This entry records mean nearest-neighbour distance and ionisation energy for 14 films with (100) faces. None of the values are measured: each comes from a PBE calculation in GPAW 26.7.0.

| crystal | crystal structure | film | mean nearest-neighbour distance (Å) | ionisation energy (eV) |
|---|---|---|---|---|
| BaZnPF(100) | P4/nmm | 6.3 Å | 2.4777 | 3.71 |
| MnCdTe2(100) | Pmn2_1 | 9.2 Å | 2.7204 | 4.82 |
| TaAs(100) | I4_1md | 3.5 Å | 2.5416 | 4.90 |
| Cd2SnTe3(100) | I4/mmm | 4.4 Å | 2.8561 | 5.06 |
| GaAlAs2(100) | P-4m2 | 14.3 Å | 2.4756 | 5.10 |
| Sn2SeS(100) | Pmn2_1 | 6.2 Å | 2.5703 | 5.10 |
| GeSe2(100) | Fdd2 | 9.8 Å | 2.3720 | 5.45 |
| HfO2(100) | P4_2/nmc | 10.8 Å | 2.0446 | 5.82 |
| Cs2PdI6(100) | I4/mmm | 18.5 Å | 3.0042 | 5.88 |
| NbSi2BiO8(100) | I-4m2 | 10.3 Å | 1.7416 | 6.56 |
| ZrHfO4(100) | I-4m2 | 8.0 Å | 2.0041 | 6.71 |
| YNbO4(100) | P2_1 | 5.2 Å | 1.9798 | 6.79 |
| SiO2(100) | rutile | 6.4 Å | 1.7465 | 8.71 |
| KAlF4(100) | I-4m2 | 18.3 Å | 1.8885 | 8.88 |

Ionisation energy and mean nearest-neighbour distance broadly run against each other here: a higher ionisation energy usually comes with a smaller mean nearest-neighbour distance. Compare Cs2PdI6(100) and BaZnPF(100). Although Cs2PdI6(100) has the higher ionisation energy (5.88 eV, with 3.71 eV for BaZnPF(100)), its mean nearest-neighbour distance is larger, at 3.0042 Å against 2.4777 Å. Of the crystals listed, 5 contain oxygen. Their mean ionisation energy is 6.92 eV, whilst the others come to 5.43 eV.